This table holds minimum direct gaps for 19 crystals that contain titanium. The values come from RPBE calculations in Quantum ESPRESSO. All calculations use structures relaxed earlier with PBEsol. The column for mean atomic mass is derived from the formula alone.

```
crystal             minimum direct gap (eV)  mean atomic mass (u)
TiO2 (rutile)                          1.94                 26.62
TiMnO3 (R-3)                           1.33                 30.16
BaTiB2O6 (R-3)                         2.61                 30.28
Ca2ZrTiO6 (P4mm)                       2.71                 31.52
ZrTiO4 (Cmmm)                          2.35                 33.85
TiHgB2O6 (R-3)                         2.52                 36.61
BaCaTi2O6 (Imm2)                       2.39                 36.91
ZrTiGe2O6 (I4mm)                       2.73                 38.03
Sr2ZrTiO6 (Fm-3m)                      2.55                 41.03
Sr2ZrTiO6 (P4mm)                       2.38                 41.03
ZrHfTi2O8 (Pm)                         2.97                 41.12
Hf2TiSiO8 (I-4m2)                      3.89                 46.74
Ba2ZrTiO6 (Fm-3m)                      2.47                 50.97
Ba2ZrTiO6 (P4/mmm)                     2.10                 50.97
BaTi2PbO6 (Imm2)                       2.38                 53.63
PbTiO3 (P4mm)                          2.30                 60.61
ZrTiPb2O6 (P4mm)                       2.12                 64.95
ZrTiPb2O6 (I4mm)                       2.66                 64.95
ZrHfTi2Se8 (Pm)                        0.25                 83.10
```

The minimum direct gap is largest for Hf2TiSiO8 (3.89 eV) and smallest for ZrHfTi2Se8 (0.25 eV). Knowing the mean atomic mass of a crystal in this table says little about its minimum direct gap.